Calculated longitudinal speed of sound, density and bulk modulus for crystals of space group P6_3/mmc

The values below were calculated, not measured. They cover longitudinal speed of sound, density and bulk modulus for 7 crystals of space group P6_3/mmc and were obtained with WC in SIESTA. The mean atomic mass came from the formula, not from the calculations.

| crystal | longitudinal speed of sound (km/s) | mean atomic mass (u) | density (g/cm³) | bulk modulus (GPa) |
|---|---|---|---|---|
| Ag | 3.8 | 107.87 | 10.625 | 115 |
| Si | 8.6 | 28.09 | 2.289 | 91 |
| ZrAs | 5.7 | 83.07 | 6.869 | 131 |
| Li2S | 6.5 | 15.31 | 1.817 | 46 |
| C | 17.9 | 12.01 | 3.457 | 429 |
| Pd | 4.7 | 106.42 | 12.060 | 210 |
| BaAgBi | 3.1 | 151.39 | 7.820 | 42 |

Of the crystals listed, C had the highest longitudinal speed of sound, 17.9 km/s, and BaAgBi the lowest longitudinal speed of sound, 3.1 km/s. On the whole, a higher mean atomic mass went with a lower longitudinal speed of sound in this table. Si and Li2S did not fit the tendency. Si had the higher mean atomic mass, 28.09 u against 15.31 u, and still the higher longitudinal speed of sound, 8.6 km/s against 6.5 km/s.